For 9 crystals that contain cadmium, the table gives the band gaps as we calculate them with HSE06@PBE, using GPAW. Before these calculations, PBEsol relaxes all crystal structures. Unlike the other columns, the mean atomic mass follows directly from the formula.

| crystal | structure | band gap (eV) | mean atomic mass (u) |
|---|---|---|---|
| Zn6CdHgS8 | P3m1 | 1.839 | 60 |
| KCdCl3 | cubic perovskite | 3.117 | 52 |
| BeCd3O4 | I-42m | 1.690 | 51 |
| Cd4Te2SeS | Pmm2 | 1.235 | 102 |
| Cd3HgTe2SeS | Cm | 0.869 | 113 |
| CdGeH2O4 | Pm | 3.046 | 31 |
| Cd5PbTeSe5 | Cm | 1.742 | 108 |
| ZnCd3Se2S2 | P3m1 | 1.714 | 78 |
| Cd4HgTe5 | Imm2 | 1.107 | 129 |

As a tendency, the table pairs a larger band gap with a lower mean atomic mass. Zn6CdHgS8 and BeCd3O4 go against this tendency. The band gap of Zn6CdHgS8 is larger (1.839 eV against 1.690 eV), yet its mean atomic mass is higher (60 u against 51 u).